**Iron-doped crystals that contain oxygen: distance to the site's neighbours and change in volume per atom**

Below are distance to the site's neighbours and change in volume per atom for 12 iron-doped crystals that contain oxygen. Every value comes from r2SCAN calculations done in the unnamed code.

```
crystal      crystal structure                                                               defect  mean distance to neighbours (Å)  change in volume (%)
V2Mn2O7                   C2/m                                           Fe-doped, cell of 33 atoms                            2.088                -0.684
NiMoO4                    P2/c                                           Fe-doped, cell of 24 atoms                            2.045                 0.671
BaRuO3                P6_3/mmc                                           Fe-doped, cell of 30 atoms                            2.027                 0.698
Sr2VO4                  I4/mmm                                           Fe-doped, cell of 35 atoms                            2.003                 0.752
Sr2RuO4                 I4/mmm                                           Fe-doped, cell of 35 atoms                            1.998                 1.116
IrO2                  P4_2/mnm                                           Fe-doped, cell of 24 atoms                            1.988                -0.270
MgZn2O3                  I-4m2  Fe-doped, −2.4% biaxial strain in the (001) plane, cell of 54 atoms                            1.981                 0.258
CrBO3                     R-3c                                           Fe-doped, cell of 40 atoms                            1.964                -0.801
Ba4LaRu3O12               C2/m                                           Fe-doped, cell of 40 atoms                            1.928                -0.681
Al2CuO4                 spinel                                           Fe-doped, cell of 28 atoms                            1.898                 0.690
Ba2CoO4                   Pnma                                           Fe-doped, cell of 28 atoms                            1.775                -0.108
Y2Si2O7                 P2_1/m                                           Fe-doped, cell of 44 atoms                            1.771                 0.420
```

Looking down the distance to the site's neighbours column, the values run from 1.771 Å for Fe-doped Y2Si2O7 to 2.088 Å for Fe-doped V2Mn2O7. Across these crystals, change in volume per atom and distance to the site's neighbours do not follow each other in any evident way.